For 7 phosphorus vacancies we calculated the maximum atomic spin moment and gap between filled and empty levels with r2SCAN in VASP 6.6.1, and the table collects those values.

| crystal | crystal structure | defect | max. spin moment of an atom (μB) | gap between filled and empty levels (eV) |
|---|---|---|---|---|
| Al4GaP5 | Imm2 | P vacancy (next to 3 Al and 1 Ga), cell of 29 atoms | 0.13 | 0.168 |
| Al2InBP4 | Cm | P vacancy (site 3 of 4), cell of 31 atoms | 0.18 | 0.000 |
| CaLiP | P-62m | P vacancy (next to 3 Ca and 6 Li), cell of 26 atoms | 0.04 | 0.000 |
| InBSbP | R3m | P vacancy, cell of 27 atoms | 0.30 | 0.307 |
| Al4GaAsP4 | Cm | P vacancy (site 1 of 4), cell of 29 atoms | 0.06 | 0.000 |
| YPO4 | I4_1/amd | P vacancy, cell of 35 atoms | 1.15 | 0.935 |
| CdP2 | Pna2_1 | P vacancy (site 1 of 2), cell of 23 atoms | 0.22 | 0.184 |

There's a tendency here. Where the gap between filled and empty levels is larger, the maximum atomic spin moment is usually larger as well. Against the trend, the P vacancy in Al4GaP5 has a larger gap between filled and empty levels than the P vacancy in Al2InBP4, 0.168 eV against 0.000 eV, and a maximum atomic spin moment that is smaller, 0.13 μB against 0.18 μB. For the gap between filled and empty levels, the 3 crystals that contain aluminium give a mean of 0.056 eV, and all the others a mean of 0.357 eV.